Collected below are the minimum direct gaps of 11 crystals that contain aluminium, obtained from LAK calculations carried out with VASP 6.6.1. The structures used here are those obtained from a preceding relaxation with PBEsol. The column for mean atomic mass stands apart from the others, being derived from the formula rather than calculated.

```
crystal    structure  mean atomic mass (u)  minimum direct gap (eV)
NbAlO4         P-4m2                    31                     2.78
YAlO3            R32                    33                     5.23
AlGaCu2O4       Pnnm                    36                     2.00
Al5As2P3         R3m                    38                     3.11
AlInO3           R32                    38                     3.83
Al3As2N         Imm2                    41                     0.57
TaAlGe2O6     P4/mmm                    45                     1.80
Y6AlGaN8        P3m1                    46                     1.73
AlGaIn2N4       P3m1                    48                     0.77
YAlSe3           R32                    71                     1.82
GaAlSb2          R3m                    85                     0.90
```

Within this set, YAlO3 shows the largest minimum direct gap and Al3As2N the smallest. Where the minimum direct gap is larger, the mean atomic mass is usually lower. The tendency is not without exceptions. Thus YAlSe3 has a larger minimum direct gap than Al3As2N (1.82 eV against 0.57 eV), yet its mean atomic mass is higher: 71 u compared with 41 u. Splitting the table, one finds a mean minimum direct gap of 1.02 eV among the 3 crystals that contain nitrogen and of 2.68 eV among the others. A close match in minimum direct gap does not guarantee a similar mean atomic mass. For TaAlGe2O6 and YAlSe3, the minimum direct gap is 1.80 eV and 1.82 eV, whereas the mean atomic mass is 45 u and 71 u.